Using PET-OMat-S in UPET, we calculated the density, formation energy and lattice parameter c of 11 crystals of the CdI2 type, which the table below summarizes.

| crystal | density (g/cm³) | formation energy (eV/atom) | c (Å) |
|---|---|---|---|
| Ag2Au | 12.8 | -0.036 | 7.15 |
| IrRu2 | 15.5 | 0.025 | 6.64 |
| Fe2Pd | 9.1 | 0.068 | 6.39 |
| Cu2Au | 12.6 | 0.039 | 6.34 |
| Co2Pd | 9.9 | 0.073 | 6.30 |
| Co2Ru | 10.0 | 0.173 | 6.23 |
| PtTe2 | 9.6 | -0.428 | 5.42 |
| SrGe2 | 5.0 | -0.509 | 5.26 |
| Nb2C | 7.7 | -0.504 | 5.02 |
| Ta2C | 14.9 | -0.635 | 4.97 |
| V2C | 5.8 | -0.519 | 4.53 |

The lattice parameter c is largest for Ag2Au (7.15 Å) and smallest for V2C (4.53 Å). Where the lattice parameter c is larger, the formation energy is usually higher too. Compared with Co2Ru, Ag2Au has a larger lattice parameter c (7.15 Å against 6.23 Å) but a lower formation energy (-0.036 eV/atom against 0.173 eV/atom), contrary to the trend. In the series V2C 4.53 Å, Nb2C 5.02 Å, Ta2C 4.97 Å, the lattice parameter c does not change in one direction down the group.